# Calculated elastic constant C12, density and elastic constant C33 of crystals of space group P4/mmm

Below are the elastic constant C12, density and elastic constant C33 of 10 crystals of space group P4/mmm. These were computed, not measured. We used MACE-MPA-0 as run in MACE 0.3.16. The mean atomic mass came from the formula alone, not from the calculations.

```
crystal    C12 (GPa)  mean atomic mass (u)  density (g/cm³)  C33 (GPa)
Ba2MnCoO6         42                  48.5            6.130        107
La2Al8Ni          35                  50.2            4.178        111
Mg4As2Se          26                  46.6            3.341        117
Zn4P2S            50                  50.8            4.627        122
Nb2AgRu          104                  98.7            9.624        201
Sr2GaSbO6         83                  46.3            5.961        203
GaCuO2            78                  41.3            6.551        292
Mn2FeSnC          47                  59.3            8.053        294
EuTi2PbO6        117                  55.1            7.394        307
ZnAlNi6C2        110                  46.9            7.318        317
```

Of all the crystals, EuTi2PbO6 reached the highest elastic constant C12: 117 GPa. Mg4As2Se had the lowest elastic constant C12: 26 GPa. A higher elastic constant C12 generally went with a higher elastic constant C33. This was a tendency, not a strict rule. Nb2AgRu went against this. Its elastic constant C12 was higher than that of Mn2FeSnC (104 GPa against 47 GPa). Yet its elastic constant C33 was lower: 201 GPa against 294 GPa. Likewise, Ba2MnCoO6 did not follow the pattern when set against Mg4As2Se. Its elastic constant C12 was higher: 42 GPa compared with 26 GPa. Its elastic constant C33 was nevertheless lower: 107 GPa compared with 117 GPa. A calculation of this kind says nothing on whether a crystal can be made. Some of these are known only on paper.